Minimum optical phonon frequency, maximum zone-centre phonon frequency without LO shift and minimum direct gap of crystals of space group C222_1

The table below lists the minimum optical phonon frequency, maximum zone-centre phonon frequency without LO shift and minimum direct gap of 9 crystals of space group C222_1, calculated with PBEsol in the unnamed code.

```json
[
  {"crystal": "GeSe2", "min. optical phonon at Γ (cm⁻¹)": -37, "max. phonon at Γ, no LO shift (cm⁻¹)": 286, "minimum direct gap (eV)": 1.1},
  {"crystal": "SiSe2", "min. optical phonon at Γ (cm⁻¹)": -34, "max. phonon at Γ, no LO shift (cm⁻¹)": 450, "minimum direct gap (eV)": 1.9},
  {"crystal": "NaLiIn2Se4", "min. optical phonon at Γ (cm⁻¹)": 15, "max. phonon at Γ, no LO shift (cm⁻¹)": 316, "minimum direct gap (eV)": 1.5},
  {"crystal": "SiS2", "min. optical phonon at Γ (cm⁻¹)": -46, "max. phonon at Γ, no LO shift (cm⁻¹)": 552, "minimum direct gap (eV)": 2.6},
  {"crystal": "GeO2", "min. optical phonon at Γ (cm⁻¹)": -65, "max. phonon at Γ, no LO shift (cm⁻¹)": 1031, "minimum direct gap (eV)": 3.5},
  {"crystal": "SiO2", "min. optical phonon at Γ (cm⁻¹)": 41, "max. phonon at Γ, no LO shift (cm⁻¹)": 1234, "minimum direct gap (eV)": 5.6},
  {"crystal": "Se2C", "min. optical phonon at Γ (cm⁻¹)": -56, "max. phonon at Γ, no LO shift (cm⁻¹)": 656, "minimum direct gap (eV)": 0.8},
  {"crystal": "NaLiGa2Se4", "min. optical phonon at Γ (cm⁻¹)": 20, "max. phonon at Γ, no LO shift (cm⁻¹)": 302, "minimum direct gap (eV)": 1.9},
  {"crystal": "SnO2", "min. optical phonon at Γ (cm⁻¹)": -67, "max. phonon at Γ, no LO shift (cm⁻¹)": 911, "minimum direct gap (eV)": 2.2}
]
```

The minimum direct gap ranges from 0.8 eV for Se2C to 5.6 eV for SiO2. For most of the crystals, a larger minimum direct gap goes together with a higher maximum zone-centre phonon frequency without LO shift. An exception is NaLiGa2Se4: its minimum direct gap (1.9 eV) is larger than that of Se2C (0.8 eV), yet its maximum zone-centre phonon frequency without LO shift (302 cm⁻¹) is lower than that of Se2C (656 cm⁻¹). In the phonon frequencies listed in the table, negative values denote imaginary frequencies. An imaginary frequency indicates that the structure is not stable in this form.